Calculated density of states near the Fermi level, net spin moment per atom and Fermi velocity of crystals that contain cobalt

The density of states near the Fermi level, net spin moment per atom and Fermi velocity of the 12 crystals that contain cobalt in the following table are calculated values, obtained with RPBE as implemented in SIESTA. Before these calculations, all structures were relaxed with PBEsol. The mean atomic mass listed in the table is not a result of the calculations but follows directly from the chemical formula.

| crystal | mean atomic mass (u) | DOS within 0.2 eV of the Fermi level (states/eV per atom) | net moment per atom (μB) | mean Fermi velocity (×10⁵ m/s) |
|---|---|---|---|---|
| CoNiPt2 (P2/m) | 126.9 | 1.209 | 0.81 | 3.02 |
| Co2RhIr (R-3m) | 103.2 | 1.401 | 0.97 | 3.55 |
| CoNiRu2 (P2/m) | 79.9 | 1.238 | 0.39 | 3.63 |
| CoCuAg (P3m1) | 76.8 | 0.810 | 0.55 | 3.86 |
| CoNiPd (P3m1) | 74.7 | 1.188 | 0.94 | 3.06 |
| CoCu2Ag (P-6m2) | 73.5 | 0.651 | 0.43 | 4.59 |
| Fe2CoPd (Pmmm) | 69.3 | 0.977 | 1.90 | 3.04 |
| AlCo2Rh (R-3m) | 61.9 | 1.185 | 0.68 | 2.44 |
| CoMoSi (half-Heusler) | 61.0 | 1.496 | 0.00 | 1.85 |
| CoNiCu (P3m1) | 60.4 | 1.040 | 0.73 | 3.12 |
| Fe2CoNi (P2/m) | 57.3 | 0.876 | 1.82 | 2.88 |
| MnAlFeCo (F-43m) | 49.2 | 1.007 | 0.75 | 0.96 |

The values give no clear sign that the net spin moment per atom depends on the Fermi velocity here. A mean net spin moment per atom of 1.49 μB is found for the 3 crystals that contain iron, against 0.61 μB for all other entries.